## Films with (11-20) faces: band gap, ionisation energy and electron affinity

This table lists the band gap, ionisation energy and electron affinity of 9 films with (11-20) faces. We calculate all values with r2SCAN in the unnamed plane-wave code. All structures use geometries that LDA relaxed beforehand.

| crystal | crystal structure | film | band gap (eV) | ionisation energy (eV) | electron affinity (eV) |
|---|---|---|---|---|---|
| MgSiO3(11-20) | R-3 | 4.7 Å | 4.63 | 6.947 | 2.3 |
| Ga5AsP2N2(11-20) | R3m | 3.6 Å | 2.52 | 5.874 | 3.4 |
| SiGe3(11-20) | R3m | 5.9 Å, H-capped | 1.74 | 4.775 | 3.0 |
| In2S3(11-20) | R-3 | 12.9 Å | 1.55 | 6.870 | 5.3 |
| Hg2AsI(11-20) | R3m | 8.9 Å | 1.54 | 5.276 | 3.7 |
| MgSnTeS(11-20) | R3m | 14.2 Å | 1.19 | 4.640 | 3.4 |
| Ga2AsP(11-20) | R3m | 9.7 Å | 1.04 | 5.321 | 4.3 |
| In4As3N(11-20) | R3m | 8.1 Å | 0.89 | 5.260 | 4.4 |
| MgSnN2(11-20) | R3m | 5.1 Å | 0.35 | 5.040 | 4.7 |

The electron affinity ranges from 2.3 eV for MgSiO3(11-20) to 5.3 eV for In2S3(11-20). A larger electron affinity generally goes with a smaller band gap in this table. In2S3(11-20) breaks the pattern relative to Ga2AsP(11-20). Its electron affinity is larger (5.3 eV against 4.3 eV), while its band gap is larger (1.55 eV against 1.04 eV).